Calculations with PET-OMat-S in UPET 0.3.1 were made for 9 crystals of three elements, and the density and mean nearest-neighbour distance obtained from them are listed below. Unlike the other columns, the mean atomic mass was not calculated but taken from the chemical formula.

| crystal | structure | density (g/cm³) | mean atomic mass (u) | mean nearest-neighbour distance (Å) |
|---|---|---|---|---|
| Pb2TeSe | Cm | 7.89 | 155.24 | 3.12 |
| NbWMo2 | P2/m | 11.84 | 117.16 | 2.76 |
| Co2RhIr | Cm | 13.62 | 103.25 | 2.55 |
| In2SbP | P4/mmm | 6.25 | 95.59 | 2.94 |
| CsGeBr3 | cubic perovskite | 4.17 | 89.05 | 3.04 |
| BaVSe3 | P6_3/mmc | 5.51 | 85.04 | 2.72 |
| MnRu2Si | Heusler | 9.20 | 71.29 | 2.56 |
| Ga2AsP | C2/m | 4.51 | 61.34 | 2.38 |
| NbMnB2 | Amm2 | 6.94 | 42.37 | 2.04 |

The mean nearest-neighbour distance ranged from 2.04 Å for NbMnB2 to 3.12 Å for Pb2TeSe. In most cases, a crystal with a larger mean nearest-neighbour distance than another also had a higher mean atomic mass. This did not hold for CsGeBr3 and NbWMo2. The mean nearest-neighbour distance of CsGeBr3 was larger (3.04 Å against 2.76 Å), while its mean atomic mass was lower (89.05 u against 117.16 u). Similarly, BaVSe3 showed a larger mean nearest-neighbour distance than Co2RhIr (2.72 Å and 2.55 Å, respectively) and nevertheless a mean atomic mass that was lower (85.04 u and 103.25 u).